**Comparison of minimum direct gap, mean nearest-neighbour distance and electron affinity across films with (001) faces**

For 10 films with (001) faces, the minimum direct gap, mean nearest-neighbour distance and electron affinity were calculated with LDA in SIESTA. The results follow.

| crystal | crystal structure | film | minimum direct gap (eV) | mean nearest-neighbour distance (Å) | electron affinity (eV) |
|---|---|---|---|---|---|
| Li3Ag2F5(001) | – | 10 Å, Ag at the surface | 0.2 | 2.01 | 4.793 |
| SnO2(001) | Pbcn | 7.9 Å | 0.6 | 2.02 | 6.859 |
| Hf3Ta2O10(001) | – | 8 Å, Ta at the surface | 0.8 | 1.94 | 3.287 |
| MgGeO3(001) | Pnma | 7.4 Å | 1.7 | 1.90 | 5.237 |
| NbInO4(001) | P2/c | 10.3 Å | 2.5 | 1.93 | 4.386 |
| Zn3Hg2F10(001) | – | 8 Å, Hg at the surface | 2.5 | 2.00 | 4.029 |
| AgCl(001) | – | 8 Å, Ag at the surface | 2.6 | 2.66 | 4.405 |
| MgO(001) | rock salt | 8.5 Å | 4.0 | 2.08 | 1.342 |
| Ca3Mg2Cl10(001) | – | 10 Å, Mg at the surface | 4.8 | 2.49 | 2.596 |
| CaCl2(001) | – | 10 Å, Ca at the surface | 5.0 | 2.63 | 1.744 |

- The largest minimum direct gap in the table belongs to CaCl2(001) (5.0 eV), the smallest to Li3Ag2F5(001) (0.2 eV).
- Where the minimum direct gap is larger, the electron affinity is mostly smaller.
- The trend does not hold for AgCl(001) against Hf3Ta2O10(001). Although AgCl(001) has a larger minimum direct gap, 2.6 eV compared with 0.8 eV, its electron affinity of 4.405 eV is larger than the 3.287 eV of Hf3Ta2O10(001).
- Dividing the table by whether the crystals contain chlorine gives 3 crystals with a mean minimum direct gap of 4.1 eV and a remainder with a mean of 1.8 eV.